The table below lists the Debye temperature and mean nearest-neighbour distance of 14 crystals that contain copper, calculated with SevenNet-l3i5 in SevenNet.

```
crystal,elastic Debye temperature (K),mean nearest-neighbour distance (Å)
Li2Al3CuO6 (C2/m),553.97,1.91
ScGa3Cu4O8 (P-3m1),442.37,1.90
ScGaCu2O4 (P-6m2),436.06,1.91
Al5NiCu (Cm),396.86,2.53
NaNb2CuO6 (R3),386.52,1.98
LaTa2CuO7 (I-4m2),374.03,2.04
MgZn2CuO4 (P3m1),349.93,1.98
Al2CuIr (Cmmm),341.98,2.56
CoNiCuIr (P3m1),314.58,2.48
CuAgIrRu (P4mm),303.64,2.68
Al3CuAg (P3m1),238.93,2.55
Cu2S (Cmcm),205.67,2.22
Ga2CuAuSe4 (I-4),190.24,2.47
Cu2HgSnTe4 (Aem2),157.21,2.66
```

Of all entries, CuAgIrRu has the largest mean nearest-neighbour distance (2.68 Å) and ScGa3Cu4O8 the smallest (1.90 Å). Crystals with a larger mean nearest-neighbour distance tend to have a lower Debye temperature. An exception: Al2CuIr has a larger mean nearest-neighbour distance than Cu2S (2.56 Å and 2.22 Å), but the Debye temperature of Al2CuIr, 341.98 K, is higher than that of Cu2S, 205.67 K.